Using SevenNet 0.13.0 with SevenNet-0, we computed the shear modulus, bulk modulus, volume per atom and transverse speed of sound for a set of 15 crystals that contain titanium, listed in the table that follows.

| crystal | structure | shear modulus (GPa) | bulk modulus (GPa) | volume per atom (Å³) | transverse speed of sound (km/s) |
|---|---|---|---|---|---|
| TiC | zinc blende | 10 | 164.74 | 13.383 | 1.67 |
| TiNbWN3 | P3m1 | 63 | 297.83 | 10.391 | 2.53 |
| BaSrZrTiO6 | Pmm2 | 71 | 125.29 | 14.122 | 3.61 |
| TiNb2C3 | P-3m1 | 131 | 281.35 | 11.036 | 4.41 |
| TiSiO4 | Cmmm | 136 | 239.58 | 9.324 | 5.73 |
| HfTiCO | R3m | 56 | 171.15 | 11.238 | 2.43 |
| TiSiO4 | C222_1 | 22 | 14.80 | 19.477 | 3.33 |
| Ti4W2CN | P-3m1 | 64 | 219.76 | 13.311 | 2.66 |
| TiMo | CsCl type | 35 | 192.52 | 15.823 | 2.16 |
| HfTi2NbO8 | Cmm2 | 80 | 199.17 | 11.636 | 3.70 |
| Ba2TiPbO6 | Amm2 | 56 | 86.84 | 15.296 | 2.87 |
| HfTiTa2N4 | P2/m | 85 | 303.26 | 10.707 | 2.62 |
| TiRuPb2O6 | Fm-3m | 40 | 172.10 | 12.598 | 2.14 |
| HfTi2VO8 | Cm | 48 | 155.40 | 12.891 | 3.15 |
| TiNbFe4 | F-43m | 53 | 137.30 | 12.977 | 2.61 |

There is a general tendency for a higher bulk modulus to come with a smaller volume per atom, with some exceptions. Compare TiMo with TiNbFe4: the bulk modulus is higher for TiMo (192.52 GPa against 137.30 GPa), while the volume per atom is larger (15.823 Å³ against 12.977 Å³). At the top of the range, the bulk modulus of HfTiTa2N4 is highest, at 303.26 GPa. At the bottom sits TiSiO4 (C222_1), with 14.80 GPa.

The calculations cover every crystal listed, but they don't show whether each one can be made, and some exist only on paper so far.